Below are gap between filled and empty levels, defect formation energy and maximum atomic spin moment of 8 point defects in crystals that contain hydrogen. The values come from r2SCAN calculations run in VASP 6.6.1.

```
crystal    crystal structure                               defect  gap between filled and empty levels (eV)  defect formation energy (eV)  max. spin moment of an atom (μB)
LiHO                       –   H vacancy, sheet, cell of 23 atoms                                       2.0                         2.906                              0.72
NaH                rock salt          H vacancy, cell of 53 atoms                                       1.3                         1.316                              0.01
LiH2N                    I-4          N vacancy, cell of 31 atoms                                       0.8                         3.374                              0.07
MgH2                    Pbcn          H vacancy, cell of 23 atoms                                       0.8                         1.453                              0.04
PbHBrO                  Pnma  Pb-on-Br antisite, cell of 32 atoms                                       0.5                         4.328                              0.72
MnNiHO3               Cmc2_1         Ni vacancy, cell of 23 atoms                                       0.0                         2.673                              3.58
Sr2FeH6                Fm-3m         Fe vacancy, cell of 35 atoms                                       0.0                         4.569                              0.77
MnH4Cl2O2               C2/m    Cu interstitial, cell of 37 atoms                                       0.0                         3.436                              4.40
```

Crystals with a larger gap between filled and empty levels mostly have a smaller maximum atomic spin moment. The tendency does not hold for the H vacancy in LiHO and the H vacancy in MgH2. Despite a larger gap between filled and empty levels (2.0 eV against 0.8 eV), the H vacancy in LiHO has a larger maximum atomic spin moment, 0.72 μB against 0.04 μB.

Neutral defects only. Each energy assumes atoms are exchanged with the pure elements.